All the values in the table below come from calculations, not measurements: r2SCAN in VASP 6.6.1 was used to work out the refractive index at 193 nm, band gap and lattice parameter a of 9 crystals of space group P4/mmm that contain nitrogen.

\begin{tabular}{lrrr}
\hline
crystal & refractive index at 193 nm & band gap (eV) & a (Å) \\
\hline
CsZn4AsN2 & 1.391 & 0.00 & 3.79 \\
CsCd4AsN2 & 1.381 & 0.00 & 4.21 \\
CaMg2BiN & 1.324 & 0.00 & 4.43 \\
ZrVN2 & 2.495 & 0.00 & 3.14 \\
CaMg2AsN & 1.302 & 0.40 & 4.23 \\
CaMg2SbN & 1.417 & 0.46 & 4.39 \\
Mg3BN3 & 2.312 & 0.63 & 3.08 \\
CaMg2PN & 1.367 & 0.64 & 4.18 \\
CsMg4AsN2 & 1.773 & 0.85 & 4.01 \\
\hline
\end{tabular}

- The highest refractive index at 193 nm in this table is that of ZrVN2, 2.495, while the lowest is that of CaMg2AsN, 1.302.
- Broadly speaking, where the refractive index at 193 nm is higher, the lattice parameter a is smaller.
- Compare CaMg2SbN with CaMg2PN. Although CaMg2SbN has the higher refractive index at 193 nm of the two (1.417 and 1.367), its lattice parameter a of 4.39 Å is larger than the 4.18 Å of CaMg2PN.
- The mean refractive index at 193 nm is 1.353 for the 4 crystals that contain calcium, and 1.870 for those that do not.